**Volume per atom and density computed for crystals of space group Pm-3n**

Table 1 gives calculated values of volume per atom and density for 9 crystals of space group Pm-3n. The calculations used r2SCAN and were run in VASP. The column of mean atomic masses is derived from the formulas, not from the calculations.

```
crystal,volume per atom (Å³),mean atomic mass (u),density (g/cm³)
In,27.1,115,7.0
Bi,32.0,209,10.8
Cr,11.5,52,7.5
W,16.2,184,18.9
Ag,17.8,108,10.0
VGe3,15.8,67,7.1
Sr,56.9,88,2.6
Ba,66.9,137,3.4
La,36.9,139,6.3
```

Across the table, the density is highest for W and lowest for Sr. The two values are 18.9 g/cm³ and 2.6 g/cm³. Crystals with a larger volume per atom tend to have a lower density. The trend does not hold for Bi relative to VGe3. The volume per atom is larger for Bi (32.0 Å³) than for VGe3 (15.8 Å³). The density of Bi (10.8 g/cm³) is nonetheless higher than that of VGe3 (7.1 g/cm³). Bi has the larger volume per atom, yet it is the denser of the two. Its atoms are heavier on average, at 209 u against 67 u for VGe3. This accounts for the difference, since density is mean atomic mass over volume per atom.